Density of states near the Fermi level and work function of films that contain silicon: calculated values

The following table holds the density of states near the Fermi level and work function of 6 films that contain silicon. The values come from calculations in VASP with rVV10. Structural relaxation was done in advance, with r2SCAN.

| crystal | crystal structure | film | DOS within 0.2 eV of the Fermi level (states/eV per atom) | work function (eV) |
|---|---|---|---|---|
| TiSi(100) | Cmmm | 3.6 Å | 1.4 | 3.9 |
| ThOs2Si2(100) | I4/mmm | 8.4 Å | 0.7 | 4.5 |
| HfSi(100) | Pnma | 10.2 Å | 0.6 | 3.2 |
| NbWSi2Ge2(100) | C2/m | 16.3 Å | 0.5 | 4.4 |
| TiSi2(001) | Cmcm | 7.1 Å | 0.4 | 4.6 |
| NiPtSi2(100) | Pmn2_1 | 5.2 Å | 0.4 | 4.8 |

Across the table, the density of states near the Fermi level mostly decreases as the work function increases. TiSi(100) and HfSi(100) depart from this tendency. The work function of TiSi(100) is larger (3.9 eV against 3.2 eV), but its density of states near the Fermi level is higher (1.4 states/eV per atom against 0.6 states/eV per atom).